For 20 crystals that contain oxygen, the minimum direct gaps were computed with LDA. The program used was CP2K. The table summarises the results. Before these calculations were made, the structures were relaxed with PBE. Unlike the other columns, the mean atomic mass does not come from the calculations but from the formula of each crystal.

```
crystal          minimum direct gap (eV)  mean atomic mass (u)
GaInCdO4 (R3m)                       0.4                  51.6
Ag2O3 (Fdd2)                         0.5                  52.7
In2O3 (R-3c)                         0.8                  55.5
TiGeO4 (Cmmm)                        1.0                  30.7
MgZn3O4 (I-42m)                      1.1                  35.6
CrHO2 (Pnma)                         1.3                  21.3
Zr2TiO6 (Immm)                       1.7                  36.3
ZrTi3O8 (P-4m2)                      2.1                  30.2
Mg4CdO5 (R-3m)                       2.2                  29.0
KIO4 (I4_1/a)                        2.5                  38.3
Mg7CdO8 (P2/m)                       2.7                  25.7
ZrSO (P2_13)                         2.9                  46.4
ZrSiO4 (I-4m2)                       3.3                  30.6
LaAlO3 (I4/mcm)                      3.4                  42.8
Na4B2O5 (C2/c)                       3.5                  17.6
Y2ScAlO6 (R3)                        4.5                  34.6
ScHO2 (Pnma)                         4.5                  19.5
Na2SO4 (Fddd)                        4.6                  20.3
Al2O3 (R-3c)                         5.6                  20.4
SiO2 (C2)                            6.7                  20.0
```

Of the crystals in the table, SiO2 has the largest minimum direct gap, 6.7 eV, and GaInCdO4 has the smallest, 0.4 eV. There is a general tendency for the minimum direct gap to be smaller where the mean atomic mass is higher. The trend does not hold for LaAlO3 and CrHO2. Although the mean atomic mass of LaAlO3 is higher (42.8 u compared with 21.3 u), its minimum direct gap of 3.4 eV is larger than the 1.3 eV of CrHO2. Averaged over the 3 crystals that contain aluminium, the minimum direct gap comes to 4.5 eV, compared with 2.5 eV for the others.